# Effective hole mass, volume per atom, effective electron mass and band gap of crystals that contain tellurium: calculated values

The following table holds the effective hole mass, volume per atom, effective electron mass and band gap of 16 crystals that contain tellurium. The values come from calculations in SIESTA 5.4.2 with WC.

| crystal | structure | hole mass (mₑ) | volume per atom (Å³) | electron mass (mₑ) | band gap (eV) |
|---|---|---|---|---|---|
| MgTe | P6_3mc | 0.45 | 34.0 | 0.17 | 2.434 |
| Sr2CaTe3 | P-3m1 | 0.31 | 34.3 | 0.31 | 1.736 |
| MgZn2Al3Sb3Te3 | Cm | 0.19 | 30.1 | 0.09 | 1.397 |
| ZnBeTeSe | P3m1 | 0.29 | 22.7 | 0.19 | 1.392 |
| Mg3ZnCd2Te6 | Cm | 0.25 | 33.2 | 0.11 | 1.383 |
| MgZnCdTe3 | P3m1 | 0.23 | 32.3 | 0.10 | 1.121 |
| MgCd3Te4 | Amm2 | 0.20 | 34.3 | 0.08 | 1.047 |
| KLiCu2Te2 | P-3m1 | 0.25 | 22.7 | 0.13 | 1.015 |
| Zn3CdTe4 | Cm | 0.18 | 30.1 | 0.08 | 1.008 |
| RbLiCu2Te2 | P-3m1 | 0.24 | 23.8 | 0.12 | 0.891 |
| Na2YTe2F | Cmmm | 0.69 | 27.9 | 0.32 | 0.812 |
| MgCd2HgTe4 | Cm | 0.17 | 34.4 | 0.07 | 0.757 |
| Zn2Cd2Te3Se | Pmm2 | 0.16 | 29.9 | 0.07 | 0.677 |
| Cd3Te2Se | Imm2 | 0.14 | 32.3 | 0.05 | 0.539 |
| MgHgTe2 | P3m1 | 0.15 | 34.8 | 0.05 | 0.478 |
| Cd4TeSe3 | Cm | 0.13 | 30.1 | 0.05 | 0.363 |

Crystals with a larger effective electron mass tend to have a larger effective hole mass. The tendency does not hold for Sr2CaTe3 compared with MgTe. Although the effective electron mass of Sr2CaTe3 is larger, at 0.31 mₑ against 0.17 mₑ, its effective hole mass of 0.31 mₑ is smaller than the 0.45 mₑ of MgTe. The mean effective electron mass is 0.08 mₑ among the 8 crystals that contain cadmium and 0.17 mₑ among the others.

Not all of these crystals are necessarily possible to make. Calculations of this type cannot decide that, and some exist only on paper.